## Results for films that contain lithium: electron affinity and band gap

The table below lists the electron affinity and band gap of 14 films that contain lithium, calculated with PBEsol in GPAW.

\begin{tabular}{lrrrr}
\hline
crystal & crystal structure & film & electron affinity (eV) & band gap (eV) \\
\hline
Li3P(10-10) & P6\_3/mmc & 10.9 Å & 3.44 & 0.36 \\
Li2AlAuAs2(11-20) & R3m & 8.5 Å & 3.55 & 0.55 \\
CaLiGaAs2(11-20) & P3m1 & 8.3 Å & 3.51 & 0.64 \\
LiAlBr4(100) & Cmmm & 8.4 Å & 4.71 & 1.47 \\
CsLiS(11-20) & P6\_3/mmc & 6.4 Å & 1.83 & 1.88 \\
LiInAsCl(11-20) & R3m & 4.2 Å & 3.26 & 2.14 \\
LiGaS2(100) & Pna2\_1 & 9.8 Å & 3.60 & 2.46 \\
NaLi2H3(10-10) & P-3m1 & 5.3 Å & 2.08 & 2.50 \\
KLiZnS2(100) & I-4m2 & 7.8 Å & 2.80 & 2.60 \\
LiH(110) & rock salt & 14.1 Å & 1.48 & 2.78 \\
Li2Se(111) & antifluorite & 17.2 Å & 1.50 & 3.02 \\
LiC(010) & Immm & 4.8 Å & 2.58 & 3.39 \\
LiI(001) & rock salt & 11.8 Å & 1.78 & 4.25 \\
CsLi2Cl3(110) & Cmcm & 21.9 Å & 1.63 & 5.33 \\
\hline
\end{tabular}

If you compare the band gap and the electron affinity column, you will see that a larger band gap mostly goes with a smaller electron affinity. LiAlBr4(100) and Li3P(10-10) go against this tendency. The band gap is 1.47 eV for LiAlBr4(100) and 0.36 eV for Li3P(10-10), so it is larger for LiAlBr4(100), but the electron affinity of LiAlBr4(100) is larger: 4.71 eV compared with 3.44 eV. A further exception appears when KLiZnS2(100) is compared with CsLiS(11-20). The band gap of KLiZnS2(100) is larger, at 2.60 eV versus 1.88 eV, while the electron affinity of KLiZnS2(100) is larger, at 2.80 eV versus 1.83 eV. LiGaS2(100) and NaLi2H3(10-10) have nearly the same band gap (2.46 eV and 2.50 eV), but their electron affinity differs clearly: 3.60 eV against 2.08 eV. The 3 crystals that contain arsenic have a mean electron affinity of 3.44 eV, the others one of 2.49 eV.